# Calculated maximum atomic spin moment and maximum gap near the Fermi level of point defects in crystals that contain tellurium

Calculated values of maximum atomic spin moment and maximum gap near the Fermi level are given below for 12 point defects in crystals that contain tellurium. All were obtained with HSE06 in VASP 6.6.1. All calculations were performed on structures relaxed with PBE.

```
crystal    crystal structure                                                    defect  max. spin moment of an atom (μB)  max. gap near the Fermi level (eV)
ZnCdTe2                 P3m1                                Mn-doped, cell of 36 atoms                             4.474                                1.55
CsCaYTe3                Cmcm                                Bi-doped, cell of 36 atoms                             0.512                                1.10
TeO2                P4_32_12                                 P-doped, cell of 24 atoms                             0.345                                1.06
MgTe                wurtzite                                In-doped, cell of 36 atoms                             0.246                                1.64
GaTe                       –                         Sb-doped, sheet, cell of 36 atoms                             0.199                                1.45
TlBiTe2                 R-3m                                Zn-doped, cell of 28 atoms                             0.186                                0.28
BaTe               rock salt                              Ba vacancy, cell of 31 atoms                             0.118                                2.15
NaBiTeSe                P3m1                                Pb-doped, cell of 32 atoms                             0.114                                1.12
Sb2Te2Se                   –                         As-doped, sheet, cell of 35 atoms                             0.109                                0.55
Sb2Te3                     –  Sb-on-Te antisite (3-fold site), sheet, cell of 35 atoms                             0.071                                0.80
Al2CdTe4                 I-4                                Zn-doped, cell of 35 atoms                             0.069                                2.08
BiSbTe2Se                  –                                           14.3% Zn, sheet                             0.040                                1.06
```

Within this set, the maximum atomic spin moment cannot be inferred from the maximum gap near the Fermi level, as no clear relation between them is seen. If the table is divided, the 3 crystals that contain antimony give a mean maximum gap near the Fermi level of 0.80 eV, and the others give 1.38 eV.